# Scandium-doped crystals: maximum gap near the Fermi level and substitution energy

Calculations with PBE in Quantum ESPRESSO 7.5 supply the maximum gap near the Fermi level and substitution energy of 10 scandium-doped crystals, and these values make up the table below.

<table>
<tr><th>crystal</th><th>crystal structure</th><th>defect</th><th>max. gap near the Fermi level (eV)</th><th>substitution energy (eV)</th></tr>
<tr><td>Li4TiO4</td><td>Cmcm</td><td>Sc-doped, cell of 36 atoms</td><td>4.39</td><td>2.856</td></tr>
<tr><td>ZrHfO4</td><td>P-4m2</td><td>Sc-doped, cell of 24 atoms</td><td>4.31</td><td>2.550</td></tr>
<tr><td>Zr3HfO8</td><td>Amm2</td><td>Sc-doped, cell of 24 atoms</td><td>4.12</td><td>2.620</td></tr>
<tr><td>LaLuO3</td><td>P3m1</td><td>Sc-doped, cell of 30 atoms</td><td>3.98</td><td>0.636</td></tr>
<tr><td>ZrHf2TiO8</td><td>I-42m</td><td>Sc-doped, cell of 48 atoms</td><td>3.34</td><td>2.559</td></tr>
<tr><td>AlInO3</td><td>R32</td><td>Sc-doped, cell of 40 atoms</td><td>2.58</td><td>−4.952</td></tr>
<tr><td>Ba2HfTiO6</td><td>P4/mmm</td><td>Sc-doped, cell of 40 atoms</td><td>2.36</td><td>1.200</td></tr>
<tr><td>Y3SiBrN4</td><td>P-43m</td><td>Sc-doped, cell of 36 atoms</td><td>1.82</td><td>0.189</td></tr>
<tr><td>TiGeO4</td><td>Cmmm</td><td>Sc-doped, cell of 24 atoms</td><td>1.62</td><td>1.162</td></tr>
<tr><td>Al5GaP3N3</td><td>Cm</td><td>Sc-doped, cell of 36 atoms</td><td>0.34</td><td>−1.101</td></tr>
</table>

The maximum gap near the Fermi level is largest for Sc-doped Li4TiO4, which reaches 4.39 eV, and smallest for Sc-doped Al5GaP3N3, which has 0.34 eV. A larger maximum gap near the Fermi level is generally accompanied by a higher substitution energy in this table.

Consider, as a counterexample, Sc-doped AlInO3 and Sc-doped TiGeO4. The maximum gap near the Fermi level is 2.58 eV for Sc-doped AlInO3 and 1.62 eV for Sc-doped TiGeO4, whereas the substitution energy is −4.952 eV and 1.162 eV, so the substitution energy of Sc-doped AlInO3 is lower despite its larger maximum gap near the Fermi level. If we separate the 3 crystals that contain zirconium from the rest, we find a mean maximum gap near the Fermi level of 3.92 eV for them and of 2.44 eV for the others.